## Point defects in crystals that contain tellurium: defect formation energy, outward shift of the neighbours and density of states near the Fermi level from calculation

For 14 point defects in crystals that contain tellurium, the defect formation energy, outward shift of the neighbours and density of states near the Fermi level were calculated with PBE+D3(BJ) in the unnamed code, and the table gathers the results.

```
crystal     crystal structure                                                       defect  defect formation energy (eV)  mean outward shift of neighbours (Å)  DOS within 0.4 eV of the Fermi level (states/eV per atom)
InSb3Te6                  R3m                   Te vacancy (site 5 of 6), cell of 29 atoms                           1.6                                -0.113                                                      0.306
TaMoTeS3                 P3m1                          Te-on-Mo antisite, cell of 24 atoms                           4.2                                 0.302                                                      0.472
ZrHfTe2Se2               P3m1                          Zr-on-Hf antisite, cell of 24 atoms                          -0.1                                 0.016                                                      0.245
HfTe2               CdI2 type                                 Hf vacancy, cell of 26 atoms                           4.1                                -0.018                                                      0.394
PtSnTe4                  P2/m                          Sn-on-Pt antisite, cell of 24 atoms                           1.0                                 0.222                                                      0.433
Hf2TeSe2S                  Pm                           S-on-Te antisite, cell of 24 atoms                          -1.3                                -0.062                                                      0.106
Pt2TeSe2S                P3m1             S-on-Se antisite (site 1 of 2), cell of 24 atoms                           0.0                                -0.029                                                      0.300
PtTeS                   P-3m1             S-on-Pt antisite (next to 6 S), cell of 24 atoms                           1.6                                 0.174                                                      0.365
V2W2Te3S5                  Cm                    V vacancy (site 2 of 2), cell of 23 atoms                           4.1                                -0.076                                                      0.517
Pd2Te2SeS                P3m1           Se-on-Pd antisite (next to 6 Te), cell of 36 atoms                           1.2                                 0.153                                                      0.456
VMoTe2S2                 P3m1                  Te vacancy (next to 3 Mo), cell of 23 atoms                           2.4                                -0.062                                                      0.464
NaAlTe2                  Amm2                          Al-on-Na antisite, cell of 36 atoms                           0.4                                -0.059                                                      0.291
VGaTe4                   P2/m          Te vacancy (next to 2 Ga and 1 V), cell of 23 atoms                           1.1                                 0.056                                                      0.557
ZrTi2SnTe8               P2/m  Ti-on-Te antisite (next to 2 Ti and 1 Zr), cell of 24 atoms                           1.9                                -0.093                                                      0.613
```

There is no obvious trend linking density of states near the Fermi level to outward shift of the neighbours among these crystals. Averaged over the 3 crystals that contain platinum, the outward shift of the neighbours comes to 0.122 Å. For the others it is 0.004 Å.

All defects here carry no charge. Their energies assume that atoms are exchanged with the pure elements.